**Density of states near the Fermi level and maximum atomic spin moment of crystals of four elements**

For 9 crystals of four elements we have calculated the density of states near the Fermi level and maximum atomic spin moment with PBE, using VASP, and the results are collected in the following table.

\begin{tabular}{lrr}
\hline
crystal & DOS within 0.2 eV of the Fermi level (states/eV per atom) & max. spin moment of an atom (μB) \\
\hline
ScAl2RuO6 (R3) & 0.566 & 0.799 \\
Mn2Ni3Pd3N2 (P4mm) & 0.664 & 4.188 \\
Y2AlRuO6 (Fm-3m) & 0.333 & 0.651 \\
Al3CoNiIr (P3m1) & 0.551 & 0.592 \\
K2Mn2AsP (P4mm) & 0.347 & 3.293 \\
Na2MnSnTe4 (Cm) & 0.444 & 3.720 \\
Ti4Cr2CN (P-3m1) & 0.633 & 2.242 \\
Cs2MoBr3Cl3 (R3m) & 0.745 & 1.675 \\
LaCrAsO (P4/nmm) & 0.337 & 2.297 \\
\hline
\end{tabular}

For the crystals at hand, the density of states near the Fermi level does not follow the maximum atomic spin moment in any recognisable way. If we separate the 3 crystals that contain oxygen from the rest, the mean density of states near the Fermi level is 0.412 states/eV per atom in the first group and 0.564 states/eV per atom in the second.